For 15 crystals with the zinc-blende structure, the table gives the minimum direct gaps obtained from G0W0@PBE calculations in ABINIT. Before these calculations, all structures were relaxed with PBEsol. The column of mean atomic mass needs no calculation, since it follows from the formula.

```
crystal  mean atomic mass (u)  minimum direct gap (eV)
AlN                      20.5                      5.6
TiC                      29.9                      0.7
GaN                      41.9                      2.7
GeC                      42.3                      4.2
LiBr                     43.4                      7.4
GaP                      50.3                      2.7
AlAs                     51.0                      2.7
BeTe                     68.3                      4.7
ZnSe                     72.2                      2.1
InP                      72.9                      1.3
RbBr                     82.7                      7.0
CsCl                     84.2                      7.5
CuI                      95.2                      1.9
ZnTe                     96.5                      2.1
AgI                     117.4                      2.4
```

The largest minimum direct gap in the table belongs to CsCl (7.5 eV), the smallest to TiC (0.7 eV). Across this set, the mean atomic mass does not follow the minimum direct gap in any clear way. Nearly equal in minimum direct gap, at 7.4 eV and 7.5 eV, LiBr and CsCl still differ clearly in mean atomic mass, at 43.4 u and 84.2 u.